### Calculated ionisation energy and minimum direct gap for films that contain lithium

Each of the 7 films that contain lithium in the table has its ionisation energy and minimum direct gap listed, as calculated with revTPSS in VASP. The crystal structures had been relaxed with PBE before these calculations.

| crystal | crystal structure | film | ionisation energy (eV) | minimum direct gap (eV) |
|---|---|---|---|---|
| LiNO2(110) | Imm2 | 13.9 Å | 6.3 | 2.3 |
| LiAlO2(001) | P4_12_12 | 9.4 Å | 6.3 | 3.9 |
| LiInTe2(110) | I-42d | 13.8 Å | 5.7 | 1.8 |
| Li4SeS(11-20) | R-3m | 10.4 Å | 5.3 | 3.4 |
| LiCoO2(11-20) | P6_3mc | 5.7 Å | 4.7 | 0.4 |
| Li2SnN2(10-11) | P-3m1 | 10.1 Å | 3.8 | 1.5 |
| BaLiBi(10-10) | P-62m | 14.5 Å | 2.6 | 0.5 |

Of all entries, LiAlO2(001) has the largest minimum direct gap (3.9 eV) and LiCoO2(11-20) the smallest minimum direct gap (0.4 eV). The ionisation energy and the minimum direct gap tend to rise together: a higher ionisation energy usually comes with a larger minimum direct gap. LiNO2(110) and Li4SeS(11-20) go against this. The ionisation energy is 6.3 eV for LiNO2(110) and 5.3 eV for Li4SeS(11-20), while the minimum direct gap is 2.3 eV for LiNO2(110) and 3.4 eV for Li4SeS(11-20), so LiNO2(110) has the smaller minimum direct gap despite its higher ionisation energy.